The table below lists the work function and maximum atomic spin moment of 13 films with (100) faces, which we calculate with r2SCAN in VASP. A relaxation with PBEsol provides the crystal structures used here.

| crystal | crystal structure | film | work function (eV) | max. spin moment of an atom (μB) |
|---|---|---|---|---|
| VO2(100) | P4_2/mnm | 6.8 Å | 6.0 | 1.54 |
| TiVO4(100) | P-42_1m | 6.8 Å | 5.6 | 1.55 |
| CoNi6(100) | C2/m | 14.9 Å | 4.6 | 1.92 |
| CoCu2(100) | I4/mmm | 4.9 Å | 4.4 | 1.97 |
| Co5Ru(100) | C2/m | 6.1 Å | 5.1 | 1.99 |
| Sc2InFeNi(100) | – | 7 Å, Fe at the surface | 3.4 | 2.70 |
| FeCo8(100) | I4/mmm | 14.8 Å | 4.4 | 2.81 |
| Fe5Ni2(100) | C2/m | 8.2 Å | 4.5 | 2.90 |
| FeNi(100) | P4/nmm | 3.7 Å | 3.9 | 3.05 |
| FeNi4Pd2(100) | C2/m | 8.5 Å | 4.6 | 3.22 |
| Mn2Ga5(100) | P4/mbm | 13.0 Å | 4.2 | 3.37 |
| MnFeCo(100) | I4mm | 5.6 Å | 3.9 | 3.94 |
| CaMnSn(100) | P4/nmm | 11.1 Å | 3.4 | 3.99 |

The work function and the maximum atomic spin moment largely run against each other: a larger work function usually comes with a smaller maximum atomic spin moment. Compared with Sc2InFeNi(100), FeNi4Pd2(100) has a larger work function, 4.6 eV against 3.4 eV, but a maximum atomic spin moment that is larger, 3.22 μB against 2.70 μB.